**Computed minimum direct gap, elastic constant C13 and elastic constant C12 of crystals that contain antimony**

The following table covers 7 crystals that contain antimony and gives their minimum direct gap, elastic constant C13 and elastic constant C12 as calculated with rev-vdW-DF2 in VASP.

| crystal | minimum direct gap (eV) | C13 (GPa) | C12 (GPa) |
|---|---|---|---|
| BSbN2 (P-3m1) | 2.2 | 5.0 | 120 |
| B3SbN2 (R32) | 1.0 | 5.0 | 59 |
| AlSb (wurtzite) | 1.0 | 24.4 | 35 |
| ScSbSe3 (R3m) | 0.8 | 17.8 | 26 |
| Ag2PbSbI (P3m1) | 0.6 | 26.8 | 26 |
| B2SbN3 (P6_3/mcm) | 0.6 | -8.4 | 269 |
| BiSbS3 (R3m) | 0.4 | 20.0 | 27 |

- The elastic constant C12 and the elastic constant C13 mostly move in opposite directions across the table.
- Compare AlSb and ScSbSe3. The elastic constant C12 of AlSb is higher, 35 GPa against 26 GPa, yet its elastic constant C13 of 24.4 GPa is higher than the 17.8 GPa of ScSbSe3.
- Crystals that contain boron, 3 in all, average 149 GPa in elastic constant C12, against 28 GPa for the remainder.